### Computed mean nearest-neighbour distance and formation energy of crystals of space group Im-3m

For 9 crystals of space group Im-3m, mean nearest-neighbour distance and formation energy were computed with MACE-MPA-0, using MACE, and are collected below. Unlike the other columns, the mean atomic mass was not obtained from the calculations. It follows from the formula.

| crystal | mean nearest-neighbour distance (Å) | formation energy (eV/atom) | mean atomic mass (u) |
|---|---|---|---|
| Hf4Co7Ge6 | 2.5103 | −0.59 | 91.9 |
| Al7Pt3 | 2.5602 | −0.76 | 77.4 |
| Hf4Ni7Ge6 | 2.5321 | −0.61 | 91.8 |
| Zr4Co7Ge6 | 2.5310 | −0.60 | 71.4 |
| Ti4Co7Ge6 | 2.4691 | −0.51 | 61.2 |
| Fe7Co | 2.4862 | −0.01 | 56.2 |
| Ti4Al6Co7 | 2.4781 | −0.36 | 45.1 |
| GeAs3 | 2.7230 | 0.11 | 74.3 |
| Fe5Pt3 | 2.6174 | −0.10 | 108.1 |

GeAs3 has the largest mean nearest-neighbour distance of the set, 2.7230 Å, while the smallest mean nearest-neighbour distance is that of Ti4Co7Ge6, 2.4691 Å. Set side by side, mean nearest-neighbour distance and mean atomic mass mostly move in the same direction, a larger mean nearest-neighbour distance going with a higher mean atomic mass. An exception is GeAs3 against Hf4Co7Ge6. Its mean nearest-neighbour distance is larger (2.7230 Å against 2.5103 Å), yet its mean atomic mass is lower (74.3 u against 91.9 u). The series Ti4Co7Ge6 2.4691 Å, Zr4Co7Ge6 2.5310 Å, Hf4Co7Ge6 2.5103 Å changes one element down a group, but the mean nearest-neighbour distance does not move in one direction throughout.